## Calculated volume per atom and band gap for crystals of three elements

Below, the table shows the volume per atom and band gap of 8 crystals of three elements, as we calculate them with revTPSS in VASP 6.6.1.

| crystal | volume per atom (Å³) | band gap (eV) |
|---|---|---|
| Sc3InN (Pm-3m) | 17.59 | 0.00 |
| Si2SnO6 (C2) | 14.37 | 3.37 |
| Sc3BBi (Pm-3m) | 20.22 | 0.00 |
| ZrRuSi (P-62m) | 15.69 | 0.00 |
| B4BiP3 (Amm2) | 13.61 | 0.00 |
| TaCrN2 (P4/mmm) | 9.87 | 0.00 |
| HfSnO4 (I4_1/a) | 11.29 | 3.10 |
| BaNbO3 (cubic perovskite) | 13.80 | 0.00 |

The volume per atom does not follow the band gap in any clear way here. Sc3BBi has the largest volume per atom in the table (20.22 Å³), and TaCrN2 has the smallest volume per atom (9.87 Å³).